Minimum direct gaps in crystals of space group C2/m

Calculations with PBEsol in GPAW give the minimum direct gaps shown here. The set holds 10 crystals of space group C2/m. The calculations do not give the mean atomic mass. It follows directly from the formula.

<table>
<tr><th>crystal</th><th>mean atomic mass (u)</th><th>minimum direct gap (eV)</th></tr>
<tr><td>Si3SnO8</td><td>27.58</td><td>3.34</td></tr>
<tr><td>InPOF5</td><td>32.10</td><td>3.00</td></tr>
<tr><td>Na2MgGeO4</td><td>25.86</td><td>2.80</td></tr>
<tr><td>Zn3Sb2S2Cl8</td><td>52.49</td><td>2.77</td></tr>
<tr><td>AgAsO2</td><td>53.70</td><td>2.14</td></tr>
<tr><td>AlIn3N4</td><td>53.43</td><td>1.38</td></tr>
<tr><td>Sr2ZrHfN4</td><td>62.62</td><td>0.68</td></tr>
<tr><td>Pb7Bi4Se13</td><td>138.04</td><td>0.38</td></tr>
<tr><td>Cs4NiPdBi4</td><td>153.27</td><td>0.30</td></tr>
<tr><td>Pb4TeSe3</td><td>149.16</td><td>0.26</td></tr>
</table>

Look at mean atomic mass and minimum direct gap side by side. A higher mean atomic mass usually comes with a smaller minimum direct gap. One exception is Si3SnO8 compared with Na2MgGeO4. The mean atomic mass of Si3SnO8 is higher (27.58 u against 25.86 u). Its minimum direct gap, 3.34 eV, is still larger than the 2.80 eV of Na2MgGeO4. Of the crystals listed, 4 contain oxygen. On average their minimum direct gap is 2.82 eV, against 0.96 eV for the rest. A similar mean atomic mass does not mean a similar minimum direct gap. Zn3Sb2S2Cl8 and AlIn3N4 show this: 52.49 u and 53.43 u, but 2.77 eV and 1.38 eV. The largest minimum direct gap belongs to Si3SnO8 (3.34 eV). The smallest minimum direct gap belongs to Pb4TeSe3 (0.26 eV).